### Calculated band gap and mean nearest-neighbour distance of crystals that contain indium

Calculations with MS1 in VASP gave the band gap and mean nearest-neighbour distance shown here. The set covers 11 crystals that contain indium. The mean atomic mass is not a calculated result. It follows from the formula.

\begin{tabular}{lrrrr}
\hline
crystal & structure & band gap (eV) & mean nearest-neighbour distance (Å) & mean atomic mass (u) \\
\hline
In2Ru & Fddd & 0.0 & 2.78 & 110.24 \\
InAuTe2 & I-42d & 0.0 & 2.74 & 141.75 \\
InAs & zinc blende & 0.0 & 2.66 & 94.87 \\
In2AsP & P-4m2 & 0.4 & 2.60 & 83.88 \\
InP & zinc blende & 1.0 & 2.57 & 72.90 \\
InCu2 & P4/nmm & 0.0 & 2.56 & 80.64 \\
YSc3InN5 & R3m & 0.9 & 2.30 & 40.86 \\
Ba3In2O6 & I4/mmm & 1.1 & 2.26 & 67.06 \\
Sc3GaInN5 & R3m & 1.6 & 2.24 & 38.94 \\
Sc3AlInN5 & R3m & 1.4 & 2.22 & 34.67 \\
In2O3 & C2/m & 1.3 & 2.10 & 55.53 \\
\hline
\end{tabular}

- The mean nearest-neighbour distance is largest for In2Ru and smallest for In2O3. The two values are 2.78 Å and 2.10 Å.
- In most cases, where the mean atomic mass is higher, the mean nearest-neighbour distance is larger.
- Not all pairs follow the trend. In2O3 has a higher mean atomic mass than Sc3GaInN5 (55.53 u vs. 38.94 u). Its mean nearest-neighbour distance is smaller, though: 2.10 Å vs. 2.24 Å.

Some of these crystals exist only on paper. Whether all of them can be made is not shown by calculations like these.